Germanium-doped crystals: density of states near the Fermi level and substitution energy

Here we give the density of states near the Fermi level and substitution energy of 13 germanium-doped crystals. The values come from PBEsol calculations in VASP 6.6.1.

```
crystal     crystal structure                      defect  DOS within 0.4 eV of the Fermi level (states/eV per atom)  substitution energy (eV)
InCo3BiS2                R-3m  Ge-doped, cell of 28 atoms                                                       0.57                     -0.49
Ca2LiTl               Heusler  Ge-doped, cell of 32 atoms                                                       0.51                     -0.41
Li2Si                    R-3m  Ge-doped, cell of 24 atoms                                                       0.19                     -0.33
FeNi3              Cu3Au type  Ge-doped, cell of 32 atoms                                                       0.97                     -0.23
ScAl2             cubic Laves  Ge-doped, cell of 24 atoms                                                       0.51                     -0.18
AlNi4As3                P-6m2  Ge-doped, cell of 32 atoms                                                       0.52                      0.08
SrAuSi3                  I4mm  Ge-doped, cell of 25 atoms                                                       0.27                      0.10
HfTi3Si8                 C222  Ge-doped, cell of 24 atoms                                                       0.34                      0.30
NiPtAs4                P2_1/c  Ge-doped, cell of 24 atoms                                                       0.25                      0.39
TiSi                     Pnma  Ge-doped, cell of 32 atoms                                                       0.40                      0.40
GaBi              zinc blende  Ge-doped, cell of 32 atoms                                                       0.14                      0.56
Ta2NbAl12W               Pmmm  Ge-doped, cell of 32 atoms                                                       0.24                      0.65
WMoSi4                   Imma  Ge-doped, cell of 36 atoms                                                       0.13                      0.71
```

The density of states near the Fermi level ranges from 0.13 states/eV per atom for Ge-doped WMoSi4 to 0.97 states/eV per atom for Ge-doped FeNi3. The substitution energy and the density of states near the Fermi level tend to move in opposite ways. A higher substitution energy usually comes with a lower density of states near the Fermi level. Ge-doped Li2Si and Ge-doped TiSi are a counterexample. With 0.40 eV against -0.33 eV, Ge-doped TiSi has the higher substitution energy. But its density of states near the Fermi level is higher: 0.40 states/eV per atom, against 0.19 states/eV per atom for Ge-doped Li2Si. Split the table in two. The 3 crystals that contain nickel have a mean density of states near the Fermi level of 0.58 states/eV per atom. The remaining ones average 0.33 states/eV per atom. We treat the defects as neutral. Atoms are exchanged with the pure elements in the energies given.